### Comparison of maximum atomic spin moment and band gap across crystals that contain cobalt

For 8 crystals that contain cobalt, the maximum atomic spin moment and band gap were calculated with HSE03, using the unnamed plane-wave code, and the results are collected in the following table. The geometries were taken from an earlier relaxation carried out with r2SCAN.

```
crystal            max. spin moment of an atom (μB)  band gap (eV)
ZrCoF6 (Fm-3m)                                  2.7           0.00
LiCo2O4 (spinel)                                0.3           0.00
V2CoO4 (spinel)                                 2.5           0.00
CsLiCoF4 (P4/mmm)                               2.6           0.00
Fe2CoO4 (spinel)                                4.1           1.92
Ga2CoO4 (spinel)                                2.5           3.06
Ti2CoNiO6 (R3)                                  2.6           3.29
Al2CoO4 (spinel)                                2.5           4.51
```

For the crystals listed here, the band gap cannot be predicted from the maximum atomic spin moment in any clear way.